**Computed density and volume per atom of elemental crystals**

For 10 elemental crystals, density and volume per atom were calculated with vdW-DF in VASP and are tabulated below.

| crystal | density (g/cm³) | volume per atom (Å³) |
|---|---|---|
| Mg (hcp) | 1.7 | 23.36 |
| Si (diamond) | 2.2 | 20.94 |
| Al (fcc) | 2.6 | 17.04 |
| Ge (diamond) | 4.8 | 25.02 |
| Te (R-3m) | 6.0 | 35.07 |
| Ag (fcc) | 9.4 | 19.06 |
| Ru (hcp) | 11.8 | 14.24 |
| W (bcc) | 18.4 | 16.58 |
| Pt (fcc) | 19.8 | 16.39 |
| Os (hcp) | 21.4 | 14.76 |

Crystals with a higher density mostly have a smaller volume per atom. Counter to this, the volume per atom of Te (35.07 Å³) is larger than that of Si (20.94 Å³), although Te has the higher density (6.0 g/cm³ against 2.2 g/cm³). Despite a larger volume per atom, Te exceeds Si in density since its mean atomic mass, 127.6 u, is higher than 28.1 u.